### Mean nearest-neighbour distance and surface energy for a set of films with (010) faces

The values in the table below are the mean nearest-neighbour distance and surface energy of 20 films with (010) faces, calculated with PBEsol using VASP.

| crystal | crystal structure | film | mean nearest-neighbour distance (Å) | surface energy (J/m²) |
|---|---|---|---|---|
| Ba2Bi3(010) | Immm | 11.7 Å | 3.2907 | 0.49 |
| CsPbI3(010) | Pnma | 4.8 Å | 3.1332 | 0.13 |
| NaCd(010) | Pmmn | 5.2 Å | 3.0819 | 0.33 |
| Pb5Te3Se2(010) | C2/m | 9.5 Å | 3.0367 | 0.28 |
| MgSb2(010) | P2_1/m | 6.0 Å | 2.8739 | 0.51 |
| InAlSb2(010) | Cm | 8.4 Å | 2.7837 | 0.45 |
| InSe(010) | Pnnm | 11.1 Å | 2.7158 | 0.58 |
| Al2Cu(010) | Cmmm | 11.6 Å | 2.6343 | 1.26 |
| Sr3P4(010) | Fdd2 | 8.6 Å | 2.5675 | 0.60 |
| GaIn4As4P(010) | Imm2 | 8.4 Å | 2.5519 | 0.58 |
| GaIn2As3(010) | Imm2 | 12.6 Å | 2.5222 | 0.57 |
| NiSb2(010) | Pnnm | 12.6 Å | 2.4889 | 0.98 |
| Ga3SbAsP(010) | Imm2 | 4.1 Å | 2.3905 | 0.54 |
| Fe2Co(010) | Fmmm | 6.0 Å | 2.3886 | 2.71 |
| AlNi2As(010) | Pmc2_1 | 16.7 Å | 2.3222 | 1.31 |
| Cu2SiSeS2(010) | Imm2 | 22.0 Å | 2.1903 | 0.37 |
| Ti3MoN2(010) | Imm2 | 8.3 Å | 2.0069 | 2.11 |
| YNbO4(010) | P2/c | 10.8 Å | 1.9305 | 1.44 |
| Ge2N2O(010) | Cmc2_1 | 11.6 Å | 1.7755 | 1.61 |
| SiO2(010) | Pna2_1 | 7.1 Å | 1.5858 | 2.03 |

The mean nearest-neighbour distance ranges from 1.5858 Å for SiO2(010) up to 3.2907 Å for Ba2Bi3(010). The mean nearest-neighbour distance and the surface energy broadly run against each other here, so that a larger mean nearest-neighbour distance usually comes with a lower surface energy. An example that does not follow the pattern is Al2Cu(010), whose mean nearest-neighbour distance of 2.6343 Å exceeds the 2.1903 Å of Cu2SiSeS2(010), while the surface energy of Al2Cu(010) (1.26 J/m²) is higher than that of Cu2SiSeS2(010) (0.37 J/m²). Although the mean nearest-neighbour distance of Ga3SbAsP(010) (2.3905 Å) is close to that of Fe2Co(010) (2.3886 Å), the two crystals are quite far apart in surface energy, with 0.54 J/m² against 2.71 J/m².